For this entry we calculated the transverse speed of sound and Poisson's ratio of 16 crystals of space group P4/mmm that contain antimony, using PBEsol as implemented in VASP.

| crystal | transverse speed of sound (km/s) | Poisson's ratio |
|---|---|---|
| Ca2MgSbN | 3.8 | 0.177 |
| K2TaSbO6 | 4.5 | 0.222 |
| Ba2InSbO6 | 3.4 | 0.254 |
| Sc2SbP | 3.2 | 0.262 |
| Cs2CuSbF6 | 1.7 | 0.298 |
| YScSb2 | 2.5 | 0.266 |
| La2SbAs | 2.4 | 0.263 |
| Sc2SbAs | 2.9 | 0.263 |
| La2SbP | 2.5 | 0.261 |
| SrCa2SbN | 3.4 | 0.175 |
| Sc2BiSb | 2.2 | 0.284 |
| ScAlSb2 | 2.1 | 0.340 |
| ScPb2SbO6 | 3.2 | 0.271 |
| YMg2SbC | 3.7 | 0.186 |
| Sr2CaSbN | 3.1 | 0.179 |
| LiSb | 1.7 | 0.353 |

The transverse speed of sound and the Poisson's ratio mostly move in opposite directions here, with a few crystals out of step. Take ScPb2SbO6 (transverse speed of sound 3.2 km/s, Poisson's ratio 0.271) and La2SbP (transverse speed of sound 2.5 km/s, Poisson's ratio 0.261). The first has the higher transverse speed of sound, but its Poisson's ratio is higher, which goes against the trend. If we take only the 3 crystals that contain oxygen, the transverse speed of sound averages 3.7 km/s. Over the remaining crystals it averages 2.7 km/s.